**Films that contain titanium and their calculated ionisation energy and electron affinity**

The following values are calculated, not measured: ionisation energy and electron affinity for 17 films that contain titanium, obtained with PBE in Quantum ESPRESSO.

```
crystal            crystal structure                    film  ionisation energy (eV)  electron affinity (eV)
Sc2TiSiO7(010)                    Cm                  13.1 Å                     6.3                   2.546
Ti2N2O(110)                   Cmc2_1                   5.2 Å                     4.9                   2.666
TiHgN2(11-20)                   P3m1                   6.9 Å                     4.6                   3.136
TiZnO3(0001)                     R-3                  14.1 Å                     6.4                   3.214
ZrTiPb2O6(010)                  Amm2                   4.0 Å                     4.9                   3.409
HfTi2Si3C6(010)                   Cm                   9.7 Å                     4.3                   3.638
SrTiO3(100)                   I4/mcm                  11.1 Å                     6.2                   3.657
Mg2TiGeO6(0001)                    –  9 Å, Ge at the surface                     7.2                   3.758
TiTl2As2S6(10-10)                P-3                  11.4 Å                     4.9                   3.909
TiPtSi(110)             half-Heusler                   8.3 Å                     4.2                   4.070
TiNiSi(110)             half-Heusler                   9.9 Å                     4.1                   4.084
TiPtGe(110)             half-Heusler                  10.6 Å                     4.3                   4.238
TiNbO4(001)                   P2_1/c                   5.1 Å                     4.4                   4.244
Ti2SiTe6(010)                   C2/m                   7.3 Å                     5.2                   4.725
TiO2(100)                     rutile                   4.6 Å                     8.0                   4.757
TiGeO4(100)                     Cmmm                   6.5 Å                     7.8                   5.326
ZrTi3O8(100)                    Cmmm                   9.9 Å                     7.3                   5.777
```

TiNiSi(110) shows the lowest ionisation energy (4.1 eV), and TiO2(100) the highest (8.0 eV). Within this table, knowing the electron affinity of a crystal tells one little about its ionisation energy. For the 10 crystals that contain oxygen, the ionisation energy averages 6.3 eV. The remaining crystals average 4.5 eV. Although the electron affinity is almost identical for HfTi2Si3C6(010) (3.638 eV) and SrTiO3(100) (3.657 eV), the ionisation energy differs markedly: 4.3 eV against 6.2 eV.